Here we turn to 11 point defects in crystals that contain carbon. Their density of states near the Fermi level and outward shift of the neighbours, as listed in the table, come from calculations with r2SCAN performed in the unnamed code.

| crystal | crystal structure | defect | DOS within 0.4 eV of the Fermi level (states/eV per atom) | mean outward shift of neighbours (Å) |
|---|---|---|---|---|
| Si5C3 | P3m1 | Si-on-C antisite (site 2 of 3), cell of 32 atoms | 0.129 | 0.27 |
| TiMo2SiC4 | P3m1 | Mo vacancy (site 3 of 4), cell of 47 atoms | 0.332 | 0.25 |
| Zr3CN | R3c | Zr vacancy, cell of 29 atoms | 0.550 | 0.18 |
| TiNbC | P3m1 | C vacancy, cell of 26 atoms | 0.716 | 0.08 |
| Nb2WSi3C6 | P3m1 | Nb-on-W antisite, cell of 48 atoms | 0.239 | 0.07 |
| Ti3VSi2C2 | P3m1 | C vacancy (next to 6 Ti), cell of 31 atoms | 0.528 | 0.05 |
| Nb4C3 | R-3m | C vacancy (site 2 of 2), cell of 27 atoms | 0.433 | 0.04 |
| TiTaNb2C4 | P2/m | Ta-on-Nb antisite (site 2 of 2), cell of 32 atoms | 0.320 | -0.02 |
| TiNbCN | C2/m | Ti-on-Nb antisite, cell of 32 atoms | 0.339 | -0.03 |
| Nb4P3C | P3m1 | Nb vacancy (site 7 of 8), cell of 47 atoms | 0.415 | -0.19 |
| Si9GeC2 | Cm | C vacancy (site 1 of 2), cell of 23 atoms | 0.124 | -0.26 |

The largest outward shift of the neighbours in the table, 0.27 Å, belongs to the Si-on-C antisite in Si5C3, whereas the C vacancy in Si9GeC2 has the smallest, -0.26 Å. Ordering the crystals by outward shift of the neighbours does not bring any clear order into their values of density of states near the Fermi level.